Computed refractive index, band gap and mean nearest-neighbour distance of selected crystals that contain calcium

The table lists the refractive index, band gap and mean nearest-neighbour distance of 8 crystals that contain calcium, calculated with PBE in Quantum ESPRESSO. The mean atomic mass is not a calculated result but follows directly from the chemical formula.

| crystal | structure | long-wavelength refractive index | band gap (eV) | mean nearest-neighbour distance (Å) | mean atomic mass (u) |
|---|---|---|---|---|---|
| CaMgAsI | Pmm2 | 2.314 | 1.062 | 2.7579 | 66.55 |
| CaClF | P4/nmm | 1.737 | 5.663 | 2.5732 | 31.51 |
| CaHCl | P4/nmm | 1.861 | 3.910 | 2.4954 | 25.51 |
| RbCa4AsO3 | P-6m2 | 2.084 | 1.339 | 2.3946 | 40.97 |
| CaF2 | fluorite | 1.505 | 7.142 | 2.3851 | 26.02 |
| CaHfO3 | cubic perovskite | 2.095 | 3.729 | 2.2206 | 53.31 |
| Ba2CaMoO6 | Fm-3m | 2.188 | 2.108 | 2.1822 | 50.67 |
| Ca3MgF8 | Immm | 1.440 | 6.643 | 2.1281 | 24.71 |

CaMgAsI has the highest refractive index of all entries, 2.314, while Ca3MgF8 has the lowest refractive index, 1.440. A higher refractive index is mostly accompanied by a higher mean atomic mass in this table. Although the refractive index of CaHCl (1.861) is higher than that of CaClF (1.737), the mean atomic mass of CaHCl (25.51 u) is lower than that of CaClF (31.51 u). The mean refractive index is 1.561 over the 3 entries that contain fluorine and 2.108 over all other entries.